The table lists substitution energy and distance to the site's neighbours for 8 point defects in crystals that contain titanium. All values were calculated with PBEsol in Quantum ESPRESSO 7.5.

| crystal | crystal structure | defect | substitution energy (eV) | mean distance to neighbours (Å) |
|---|---|---|---|---|
| Hf3TiC4 | Pm-3m | N-doped, cell of 32 atoms | -2.35 | 2.2757 |
| Ti2C | I4_1/amd | P-doped, cell of 24 atoms | 0.70 | 2.3059 |
| Ti3Pt | Pm-3n | Mg-doped, cell of 32 atoms | 1.14 | 2.9199 |
| Ti4NbN5 | C2/m | S-doped, cell of 30 atoms | 2.90 | 2.3545 |
| Sr2ZrTiO6 | I4/m | N-doped, cell of 40 atoms | 5.46 | 2.0389 |
| Mg2TiO4 | Imma | P-doped, cell of 28 atoms | 7.56 | 2.4161 |
| BaSrTi2O6 | Pmm2 | P-doped, cell of 30 atoms | 7.58 | 2.3154 |
| SrTiO3 | cubic perovskite | Ni-doped, cell of 40 atoms | 8.11 | 1.8934 |

Substitution energy says little about distance to the site's neighbours in this set. No clear pattern shows. The largest distance to the site's neighbours is that of Mg-doped Ti3Pt, at 2.9199 Å. The smallest distance to the site's neighbours is that of Ni-doped SrTiO3, at 1.8934 Å. Crystals that contain strontium number 3. On average their distance to the site's neighbours is 2.0826 Å. For the remaining crystals it is 2.4544 Å. Defects: neutral. Reference for exchanged atoms: the pure elements.